Here are 7 crystals of three elements with their density of states near the Fermi level and Fermi velocity, calculated with LDA using VASP. All structures had been relaxed beforehand with PBE. As for the mean atomic mass, that is taken from the formula rather than calculated.

```
crystal  structure  DOS within 0.2 eV of the Fermi level (states/eV per atom)  mean Fermi velocity (×10⁵ m/s)  mean atomic mass (u)
TiCrC         P3m1                                                       1.04                           1.531                  37.3
AlGaCo2     P4/mmm                                                       0.55                           2.542                  53.6
V2BC        P4/mmm                                                       0.47                           3.644                  31.2
ZrTiN2        R-3m                                                       0.41                           6.655                  41.8
InCuO2        P4mm                                                       0.38                           4.809                  52.6
HfCrN2      P4/mmm                                                       0.37                           5.546                  64.6
ZrTiGe2       R-3m                                                       0.28                           3.649                  71.1
```

ZrTiN2 has the highest Fermi velocity in the table, at 6.655 ×10⁵ m/s, and TiCrC the lowest, at 1.531 ×10⁵ m/s. Crystals with a higher Fermi velocity mostly have a lower density of states near the Fermi level, though not in every case. Compare ZrTiN2 with ZrTiGe2. The Fermi velocity of ZrTiN2 is higher (6.655 ×10⁵ m/s against 3.649 ×10⁵ m/s), and still its density of states near the Fermi level of 0.41 states/eV per atom is higher than that of ZrTiGe2, which is 0.28 states/eV per atom.